Transverse speed of sound, elastic constant C13 and bulk modulus of crystals that contain gallium

The transverse speed of sound, elastic constant C13 and bulk modulus of 10 crystals that contain gallium are tabulated below. I obtained them from calculations with SevenNet-l3i5, carried out in SevenNet 0.13.0.

\begin{tabular}{lrrr}
\hline
crystal & transverse speed of sound (km/s) & C13 (GPa) & bulk modulus (GPa) \\
\hline
GaInSe2 (P4/mmm) & 1.870 & 27.3 & 46.83 \\
Mg2GaNi3 (R-3m) & 2.724 & 82.9 & 113.50 \\
LuAl2GaO6 (R3) & 3.664 & 99.7 & 183.57 \\
Al5GaN6 (P31m) & 5.485 & 100.3 & 191.90 \\
Ga3InCd2O8 (R-3m) & 2.799 & 104.2 & 149.41 \\
ZnGaCu2 (P4/mmm) & 1.323 & 104.3 & 111.05 \\
GaNi5As (P4/mmm) & 2.403 & 152.3 & 166.31 \\
AlGaIn2Se6 (P-6m2) & 1.723 & 33.7 & 51.77 \\
Na3Ga2In3N6 (P-6) & 2.488 & 39.1 & 64.26 \\
YAlGa2O6 (R3) & 3.523 & 91.6 & 163.33 \\
\hline
\end{tabular}

The elastic constant C13 ranges from 27.3 GPa for GaInSe2 to 152.3 GPa for GaNi5As. I see a tendency for the elastic constant C13 to follow the bulk modulus: where the bulk modulus is higher, the elastic constant C13 is mostly higher too. Not every crystal fits. Compared with ZnGaCu2, LuAl2GaO6 has a higher bulk modulus (183.57 GPa versus 111.05 GPa) but a lower elastic constant C13 (99.7 GPa versus 104.3 GPa).

These calculations do not show whether all of these crystals can be made. Some of them exist only on paper.